**Crystals of space group Imma that contain oxygen: calculated formation energy and band gap**

The table below collects the calculated formation energy and band gap of 10 crystals of space group Imma that contain oxygen, obtained with r2SCAN in GPAW. Unlike the other columns, the mean atomic mass comes from the formula, not from the calculations.

```
crystal   formation energy (eV/atom)  band gap (eV)  mean atomic mass (u)
YAlO3                        -3.6032           4.93                  32.8
SrTiO3                       -3.4360           2.32                  36.7
HfPbO3                       -2.7467           2.63                  86.7
MgZnO2                       -2.2438           2.55                  30.4
AlBiO3                       -2.2050           1.92                  56.8
AlInCdO4                     -2.1435           2.00                  45.5
ZnCdSiO4                     -1.9720           2.29                  38.6
CrWO6                        -1.8114           0.00                  41.5
CrCu2O4                      -1.2587           0.00                  34.7
WMoS3O                       -0.7617           0.00                  65.3
```

Averaged over the 3 crystals that contain aluminium, the band gap comes to 2.95 eV, while the others average 1.40 eV. As a rule, the band gap tends to be smaller where the formation energy is higher. One exception is ZnCdSiO4: its formation energy is higher than that of AlBiO3 (-1.9720 eV/atom against -2.2050 eV/atom), yet its band gap, 2.29 eV, is larger than that of AlBiO3, 1.92 eV.